# Calculated Fermi velocity and maximum atomic spin moment of crystals of three elements

This section reports the Fermi velocity and maximum atomic spin moment of 10 crystals of three elements. The values were computed at the PBEsol level using GPAW. Structural relaxation preceded these calculations and was done with rev-vdW-DF2.

```
crystal	mean Fermi velocity (×10⁵ m/s)	max. spin moment of an atom (μB)
Mn2PBr (P3m1)	1.81	3.41
Mn2PBr (R3m)	2.17	3.41
Mn2SbBr (R3m)	2.54	3.01
MnFeSe2 (P-4m2)	2.62	1.88
Mn2AsBr (R3m)	2.62	3.16
Mn2BiBr (R3m)	2.64	2.96
Fe2AsCl (P4mm)	3.16	2.25
CrSeS (P3m1)	3.33	2.25
CrTeSe (P3m1)	4.37	2.45
MnZnO2 (P4mm)	4.88	3.44
```

In this table, the Fermi velocity and the maximum atomic spin moment show no clear relation. In the sequence Mn2PBr (R3m) 3.41 μB, Mn2AsBr 3.16 μB, Mn2SbBr 3.01 μB, Mn2BiBr 2.96 μB, each replacement down the group lowers the maximum atomic spin moment.